**Computed values of net spin moment per atom and mean nearest-neighbour distance for films with (100) faces**

Listed below are 10 films with (100) faces with their net spin moment per atom and mean nearest-neighbour distance, as computed with PBEsol in VASP.

```
crystal	crystal structure	film	net moment per atom (μB)	mean nearest-neighbour distance (Å)
VO2(100)	rutile	11.3 Å	0.333	1.84
NbVN2(100)	Imm2	7.1 Å	0.194	2.04
Fe3NiP2(100)	Pmn2_1	3.5 Å	1.046	2.23
Co6Pd(100)	C2/m	3.9 Å	1.614	2.33
CoNiCu(100)	Imm2	4.9 Å	0.807	2.35
CoCu(100)	C2/m	4.0 Å	0.833	2.37
CeZnSbO(100)	P4/nmm	6.1 Å	0.217	2.43
CoNi2Cu2Ir(100)	–	12 Å, Ir at the surface	0.429	2.43
CoNi2Cu2Ru(100)	–	12 Å, Ru at the surface	0.541	2.43
NiPd(100)	C2/m	17.1 Å	0.542	2.50
```

The mean nearest-neighbour distance ranges from 1.84 Å for VO2(100) to 2.50 Å for NiPd(100). The values show no systematic dependence of the mean nearest-neighbour distance on the net spin moment per atom.